Density of states near the Fermi level and work function of films that contain ruthenium from calculation

Here I collect 6 films that contain ruthenium and give their density of states near the Fermi level and work function, each calculated with PW91 using SIESTA 5.4.2. Before these calculations, I relaxed the crystal structures with PBEsol.

\begin{tabular}{lrrrr}
\hline
crystal & crystal structure & film & DOS within 0.2 eV of the Fermi level (states/eV per atom) & work function (eV) \\
\hline
BaSrRuO4(100) & I4mm & 3.9 Å & 0.699 & 2.4 \\
Sr2HfRuO6(100) & I4/m & 11.2 Å & 0.209 & 4.0 \\
TiGaNiRu(110) & P4mm & 8.7 Å & 0.500 & 4.3 \\
TaNb2Ru9(0001) & P-3m1 & 6.7 Å & 1.288 & 4.5 \\
IrRu(11-20) & WC type & 8.1 Å & 1.524 & 4.5 \\
Al2CoRu(110) & P4/mmm & 4.1 Å & 1.409 & 4.5 \\
\hline
\end{tabular}

On the whole, the density of states near the Fermi level is higher where the work function is larger, though not in every case. Compare Sr2HfRuO6(100) with BaSrRuO4(100). Although Sr2HfRuO6(100) has the larger work function, 4.0 eV against 2.4 eV, its density of states near the Fermi level of 0.209 states/eV per atom is lower than that of BaSrRuO4(100), 0.699 states/eV per atom.